Calculated maximum atomic spin moments of crystals that contain oxygen

Below are the maximum atomic spin moments of 11 crystals that contain oxygen. They come from revTPSS calculations in VASP 6.6.1. The crystal structures were relaxed with PBEsol beforehand. Mean atomic masses are taken from the formula alone.

```
crystal	mean atomic mass (u)	max. spin moment of an atom (μB)
SrRuO3 (cubic perovskite)	47	0.0
CaRuO3 (I4/mcm)	38	0.3
LaNi3B4O12 (R32)	28	0.9
Nb2VMoO8 (Pm)	38	1.5
NbVIn2O6 (R-3)	47	1.6
Ba2NiMoO6 (Fm-3m)	53	1.6
TaVO4 (I4_1md)	49	1.8
TaVO4 (Cmc2_1)	49	1.9
BaZrFe2O6 (P4/mmm)	44	2.3
Na2FeO3 (Cmc2_1)	25	2.7
Li2MnO2 (P-3m1)	20	4.4
```

The maximum atomic spin moment ranges from 0.0 μB for SrRuO3 to 4.4 μB for Li2MnO2. Maximum atomic spin moment and mean atomic mass vary without a clear pattern across the table.